We collect here the formation energy and Young's modulus of 9 crystals that contain tin. Each value was computed with SevenNet-l3i5 using SevenNet 0.13.0.

```
crystal         structure  formation energy (eV/atom)  Young's modulus (GPa)
Cu3Ag3Sn2            Pmm2                       0.052                     46
MgSnBi2               R3m                       0.019                      9
NiAg2Sn              Pmm2                       0.019                     53
Ni2AgSn2             P3m1                      −0.155                     76
Li2Au2Sn2Sb3As       Fmm2                      −0.219                     11
MgZn8SnO10            P-4                      −1.477                     73
CaZn2SnO4            C2/m                      −1.527                     68
Ca9GeSn2O3          P-3m1                      −1.608                     84
ZrSnO3                R3m                      −2.416                    107
```

The Young's modulus ranges from 9 GPa for MgSnBi2 to 107 GPa for ZrSnO3. In most cases, a higher formation energy goes with a lower Young's modulus. A counterexample is found in NiAg2Sn and Li2Au2Sn2Sb3As. With 0.019 eV/atom against −0.219 eV/atom, NiAg2Sn has the higher formation energy. With 53 GPa against 11 GPa, its Young's modulus is still higher than that of Li2Au2Sn2Sb3As.